Results for films that contain cadmium: ionisation energy and band gap

The following table contains the calculated ionisation energy and band gap for 7 films that contain cadmium. All values were obtained with AM05 in SIESTA. These calculations were performed on structures previously relaxed with PBE.

\begin{tabular}{lrrrr}
\hline
crystal & crystal structure & film & ionisation energy (eV) & band gap (eV) \\
\hline
Mg4CdSe5(11-20) & R3m & 4.3 Å & 6.176 & 3.048 \\
CdZnS2(11-20) & P3m1 & 8.0 Å & 6.139 & 2.330 \\
Cd4SeS3(11-20) & P3m1 & 8.5 Å & 6.042 & 1.944 \\
MgCdSe2(11-20) & P3m1 & 6.5 Å & 5.986 & 2.374 \\
CdHg4Se5(100) & I-4m2 & 8.9 Å & 5.486 & 0.908 \\
CdTe(10-10) & wurtzite & 12.1 Å & 5.312 & 1.321 \\
ZnCd2Te3(11-20) & P3m1 & 9.1 Å & 5.302 & 1.629 \\
\hline
\end{tabular}

A tendency was seen for the band gap to be larger in crystals with a higher ionisation energy. For CdHg4Se5(100) and ZnCd2Te3(11-20), the relation was reversed: CdHg4Se5(100) had the higher ionisation energy (5.486 eV, compared with 5.302 eV), yet its band gap (0.908 eV) was smaller than that of ZnCd2Te3(11-20) (1.629 eV). Among these crystals, the ionisation energy reached its maximum of 6.176 eV for Mg4CdSe5(11-20) and its minimum of 5.302 eV for ZnCd2Te3(11-20). The mean ionisation energy was 5.922 eV among the 4 crystals that contain selenium and 5.584 eV among those that did not.